## Table of mean nearest-neighbour distance and band gap for films with (10-10) faces that contain oxygen

We computed the mean nearest-neighbour distance and band gap of 17 films with (10-10) faces that contain oxygen at the PBEsol level in Quantum ESPRESSO 7.5, and the table gathers the values.

| crystal | crystal structure | film | mean nearest-neighbour distance (Å) | band gap (eV) |
|---|---|---|---|---|
| BeO(10-10) | wurtzite | 9.3 Å | 1.586 | 5.72 |
| SiO2(10-10) | R32 | 4.6 Å | 1.610 | 3.67 |
| MgO(10-10) | wurtzite | 5.7 Å | 1.897 | 2.98 |
| CaMgO2(10-10) | R-3m | 3.7 Å | 2.067 | 2.48 |
| ScGa2InO6(10-10) | P-3m1 | 11.5 Å | 1.961 | 1.89 |
| Al2GaInO6(10-10) | P-3m1 | 11.0 Å | 1.893 | 1.66 |
| MgZnO2(10-10) | R-3m | 3.5 Å | 1.979 | 1.48 |
| ScGaO3(10-10) | P6_3/mmc | 11.4 Å | 1.969 | 1.39 |
| CaMg3Zn2O6(10-10) | – | 10 Å, Ca at the surface | 2.056 | 0.62 |
| AlInCu2O4(10-10) | P-3m1 | 10.6 Å | 1.880 | 0.47 |
| RhAgO2(10-10) | P6_3/mmc | 5.3 Å | 2.013 | 0.20 |
| CuScO2(10-10) | R-3m | 3.7 Å | 1.859 | 0.00 |
| InCuO2(10-10) | R-3m | 5.7 Å | 1.858 | 0.00 |
| GaAgO2(10-10) | R-3m | 5.2 Å | 1.904 | 0.00 |
| Mg3Zn2CuO6(10-10) | – | 10 Å, Cu at the surface | 1.996 | 0.00 |
| Mn2NiO3(10-10) | P-3m1 | 5.3 Å | 1.931 | 0.00 |
| Ti2O(10-10) | CdI2 type | 10.2 Å | 2.053 | 0.00 |

The band gap and the mean nearest-neighbour distance do not appear to be related in any systematic way here. The mean nearest-neighbour distance is largest for CaMgO2(10-10) (2.067 Å) and smallest for BeO(10-10) (1.586 Å).